Point defects in crystals that contain ruthenium: density of states near the Fermi level and maximum atomic spin moment

I calculated the density of states near the Fermi level and maximum atomic spin moment of 11 point defects in crystals that contain ruthenium with r2SCAN in VASP 6.6.1, and the table below lists the results. Geometries: relaxed earlier with PBEsol, then kept fixed for these calculations.

| crystal | crystal structure | defect | DOS within 0.4 eV of the Fermi level (states/eV per atom) | max. spin moment of an atom (μB) |
|---|---|---|---|---|
| TiTaCoRu | P4mm | 25% Ni | 0.580 | 1.563 |
| ZrRuPb2O6 | I4mm | 16.7% N | 0.276 | 0.575 |
| ZnRu2Si | P4/mmm | 25% Fe | 0.541 | 2.290 |
| Ti3CoCuRu | P4mm | V-doped, cell of 24 atoms | 0.743 | 1.367 |
| BaRu2As2 | I4/mmm | 10% Cr | 0.409 | 3.140 |
| VFeRu2 | Heusler | 25% Ta | 0.500 | 3.330 |
| Al4Co3Ni2Ru3 | P2/m | 11.1% Pd | 0.759 | 1.389 |
| Al4CoRu | R-3m | Co-on-Al antisite (10-fold site), cell of 24 atoms | 0.494 | 1.769 |
| Ru | fcc | Fe-doped, cell of 27 atoms | 0.989 | 2.797 |
| SrRuO3 | Imma | 16.7% N | 0.239 | 0.336 |
| Ta3Ru | P4/mmm | Fe-doped, cell of 32 atoms | 0.506 | 1.884 |

I checked whether the maximum atomic spin moment tracks the density of states near the Fermi level, and in this set it does not in any clear way.